**Table of densities of states near the Fermi level for crystals of space group R-3m that contain nitrogen**

The following 10 crystals of space group R-3m that contain nitrogen are shown with densities of states near the Fermi level. The calculations used r2SCAN and were run in VASP. The geometries come from an earlier relaxation with PBE. The mean atomic mass needs no calculation. The formula alone fixes it.

| crystal | mean atomic mass (u) | DOS within 0.2 eV of the Fermi level (states/eV per atom) |
|---|---|---|
| Mo2N | 68.6 | 0.55 |
| TaNb4N5 | 62.3 | 0.46 |
| ZrTi4N5 | 35.3 | 0.41 |
| Ti5CN4 | 30.7 | 0.39 |
| ZrHf2Ti2N5 | 61.4 | 0.38 |
| Hf3Nb2N5 | 79.1 | 0.34 |
| Ti2CN | 30.4 | 0.33 |
| Zr5CN4 | 52.4 | 0.32 |
| Zr4C3N | 51.9 | 0.15 |
| TiPbN2 | 70.8 | 0.13 |

The mean atomic mass and the density of states near the Fermi level show no clear relation here. Mo2N has the highest density of states near the Fermi level in the table, 0.55 states/eV per atom. TiPbN2 has the lowest density of states near the Fermi level, 0.13 states/eV per atom. Zr5CN4 and Zr4C3N nearly match in mean atomic mass, at 52.4 u and 51.9 u. They differ clearly in density of states near the Fermi level, at 0.32 states/eV per atom and 0.15 states/eV per atom.